Maximum atomic spin moment, density of states near the Fermi level and degree of spin polarisation near the Fermi level of crystals that contain platinum

The following table gives the maximum atomic spin moment, density of states near the Fermi level and degree of spin polarisation near the Fermi level for 6 crystals that contain platinum. The values are results of r2SCAN+rVV10 calculations run in the unnamed code. The geometries were not optimized with the present method. They had been relaxed with PBE in advance. Unlike the other columns, the mean atomic mass is derived from the formula alone and not from the calculations.

```
crystal	max. spin moment of an atom (μB)	DOS within 0.2 eV of the Fermi level (states/eV per atom)	mean atomic mass (u)	degree of spin polarisation (%)
Co3PtSi2Ge2 (Amm2)	0.943	0.323	71.66	51.07
CoCuAuPt (Pmm2)	2.217	0.415	128.63	42.67
Fe4Co3Pt (P4/mmm)	3.157	0.693	74.41	59.49
Mn5Pt2Re (P4/mmm)	3.777	0.770	106.38	22.73
Co2PdPt (Pmmm)	2.210	0.806	104.84	61.78
CuAuPtRu (Pmm2)	1.170	0.833	139.17	3.44
```

The data suggest an inverse link between mean atomic mass and degree of spin polarisation near the Fermi level, in the sense that a lower degree of spin polarisation near the Fermi level is mostly found together with a higher mean atomic mass. The trend does not hold for all pairs. The mean atomic mass of Co2PdPt is higher than that of Co3PtSi2Ge2 (104.84 u against 71.66 u), but its degree of spin polarisation near the Fermi level is higher (61.78 % against 51.07 %).